This table contains 8 point defects in crystals that contain germanium together with their distance to the site's neighbours, change in volume per atom and maximum gap near the Fermi level, each calculated with r2SCAN as implemented in the unnamed plane-wave code.

<table>
<tr><th>crystal</th><th>crystal structure</th><th>defect</th><th>mean distance to neighbours (Å)</th><th>change in volume (%)</th><th>max. gap near the Fermi level (eV)</th></tr>
<tr><td>Ge2N2O</td><td>Cmc2_1</td><td>12.5% P</td><td>2.243</td><td>3.689</td><td>2.97</td></tr>
<tr><td>Si3Ge5</td><td>P3m1</td><td>5% Ga</td><td>2.407</td><td>0.023</td><td>0.37</td></tr>
<tr><td>CdGeP2</td><td>I-42d</td><td>S-doped, cell of 32 atoms</td><td>2.541</td><td>0.745</td><td>0.91</td></tr>
<tr><td>GeSn4Te5</td><td>I4</td><td>In-doped, cell of 40 atoms</td><td>3.185</td><td>-0.631</td><td>0.32</td></tr>
<tr><td>GeO2</td><td>P3_121</td><td>Ni-doped, cell of 27 atoms</td><td>1.788</td><td>0.186</td><td>1.46</td></tr>
<tr><td>MgGa2GeN4</td><td>I-4</td><td>Zn-doped, cell of 40 atoms</td><td>2.003</td><td>0.335</td><td>2.19</td></tr>
<tr><td>GeSb2Te4</td><td>R3m</td><td>I-doped, cell of 28 atoms</td><td>3.226</td><td>1.478</td><td>0.30</td></tr>
<tr><td>Si7Ge4Sn</td><td>Cm</td><td>Sb-doped, cell of 24 atoms</td><td>2.642</td><td>1.740</td><td>0.35</td></tr>
</table>

Among the listed crystals, the change in volume per atom is largest for Ge2N2O with 12.5% P (3.689 %) and smallest for In-doped GeSn4Te5 (-0.631 %). The data give no indication of a systematic dependence of the maximum gap near the Fermi level on the change in volume per atom.